The table below lists the volume per atom and density of 15 crystals that contain vanadium, as calculated with PBE in VASP. Unlike the other columns, the mean atomic mass was taken from the formula rather than calculated.

| crystal | volume per atom (Å³) | density (g/cm³) | mean atomic mass (u) |
|---|---|---|---|
| VMoTe4 (P-6m2) | 27.86 | 6.53 | 109.55 |
| VPtSe2 (P4/mmm) | 16.64 | 10.08 | 100.99 |
| VBiSe3 (P6_3/mmc) | 22.61 | 7.30 | 99.37 |
| VAuSe3 (cubic perovskite) | 25.63 | 6.28 | 96.97 |
| VCd2 (fluorite) | 24.29 | 6.28 | 91.92 |
| VSn (R-3m) | 18.28 | 7.71 | 84.83 |
| V3I (Cu3Au type) | 15.34 | 7.57 | 69.93 |
| VMo3S8 (R-3m) | 22.00 | 3.74 | 49.61 |
| CaV3P (Pm-3m) | 18.53 | 4.01 | 44.78 |
| V3F (P6_3/mmc) | 13.35 | 5.34 | 42.96 |
| V3Si2 (P-3m1) | 14.92 | 4.65 | 41.80 |
| NaV (rock salt) | 26.91 | 2.28 | 36.97 |
| SrVAlO4 (F-43m) | 19.73 | 2.76 | 32.79 |
| VAl4N5 (C2/m) | 8.54 | 4.45 | 22.89 |
| VBe3 (Fm-3m) | 9.42 | 3.44 | 19.49 |

- No crystal in the table exceeded VPtSe2 in density (10.08 g/cm³), and none fell below NaV (2.28 g/cm³).
- On the whole, where the density was higher, the mean atomic mass was higher too.
- This tendency did not hold for VSn and VMoTe4. Although VSn had the higher density (7.71 g/cm³ against 6.53 g/cm³), its mean atomic mass of 84.83 u was lower than the 109.55 u of VMoTe4.
- The lower density of VMoTe4 compared with VSn came from packing, not mass. Its atoms took up more room (27.86 Å³ against 18.28 Å³), while their mean mass was in fact the higher.
- The 3 crystals that contain selenium had a mean density of 7.89 g/cm³, compared with 4.90 g/cm³ for the others.